**Minimum direct gaps calculated for crystals that contain zirconium**

I calculated the minimum direct gaps of 13 crystals that contain zirconium with revPBE, using FLEUR, and collected the results in the following table. For the geometry, structures that had previously been relaxed with PBEsol were used. No calculation was needed for the mean atomic mass, as it was obtained from the formula of each crystal.

```
crystal,minimum direct gap (eV),mean atomic mass (u)
Ba2ZrSnO6 (P4/mmm),2.68,58.06
ZrHfO4 (P4/mmm),3.46,55.62
ZrHfO4 (P-4m2),4.42,55.62
BaZrCl2O2 (P4mm),1.94,55.24
Ba2ZrTiO6 (P4/mmm),2.07,50.97
BaSrZr2O6 (Fm-3m),3.35,50.34
Sr2ZrSnO6 (P4/mmm),3.13,48.12
Ca2ZrHfO6 (Fm-3m),3.58,44.59
ZrO2 (P4_2/nmc),4.18,41.07
ZrO2 (P2_1/c),3.75,41.07
ZrSiC2 (P6_3mc),0.92,35.83
CaZrAl2O6 (R32),3.79,28.13
Mg4ZrN4 (P-43m),2.95,27.16
```

ZrHfO4 (P-4m2) came out with the largest minimum direct gap, 4.42 eV, and ZrSiC2 with the smallest minimum direct gap, 0.92 eV. Within this set of crystals, minimum direct gap and mean atomic mass showed no clear connection. ZrO2 (P2_1/c) and CaZrAl2O6 had almost the same minimum direct gap (3.75 eV and 3.79 eV), but their mean atomic mass differed clearly, at 41.07 u and 28.13 u.